**Copper-doped crystals: maximum gap near the Fermi level, distance to the site's neighbours, substitution energy and change in volume per atom**

This table covers 9 copper-doped crystals. Its columns give the maximum gap near the Fermi level, distance to the site's neighbours, substitution energy and change in volume per atom. The numbers come from PBE calculations run in VASP.

| crystal | crystal structure | defect | max. gap near the Fermi level (eV) | mean distance to neighbours (Å) | substitution energy (eV) | change in volume (%) |
|---|---|---|---|---|---|---|
| Mg2CdAsP | P3m1 | Cu-doped, cell of 30 atoms | 0.325 | 2.473 | 0.2 | −1.92 |
| Mg4ZnO5 | R-3m | Cu-doped, cell of 40 atoms | 1.758 | 2.168 | 2.1 | −0.02 |
| TiNiSn | I-4m2 | Cu-doped, +0.75% biaxial strain in the (001) plane, cell of 24 atoms | 0.363 | 2.626 | 1.1 | 0.35 |
| ZnWO4 | P2/c | Cu-doped, cell of 24 atoms | 1.645 | 2.124 | 2.2 | 0.00 |
| Sr2NCl | R-3m | Cu-doped, cell of 28 atoms | 1.508 | 2.110 | 3.1 | −2.26 |
| CoCO3 | R-3c | Cu-doped, cell of 40 atoms | 0.878 | 2.170 | 0.5 | 0.05 |
| HfO2 | P4_2/nmc | Cu-doped, cell of 24 atoms | 3.735 | 1.959 | 11.8 | −1.94 |
| KMgAs | P4/nmm | Cu-doped, cell of 24 atoms | 0.869 | 2.675 | 1.9 | −1.84 |
| ZnF2 | rutile | Cu-doped, cell of 24 atoms | 1.705 | 2.074 | 2.5 | −0.33 |

A pattern appears when we sort by distance to the site's neighbours. As the distance to the site's neighbours becomes larger, the substitution energy mostly becomes lower. Some crystals may break the pattern. Here is one exception. The distance to the site's neighbours of Cu-doped KMgAs is 2.675 Å, and that of Cu-doped Mg2CdAsP is 2.473 Å. So Cu-doped KMgAs has the larger distance to the site's neighbours. But the substitution energy of Cu-doped KMgAs is higher: 1.9 eV, compared with 0.2 eV for Cu-doped Mg2CdAsP. The defects are neutral. Their energies refer to exchanging atoms with the pure elements.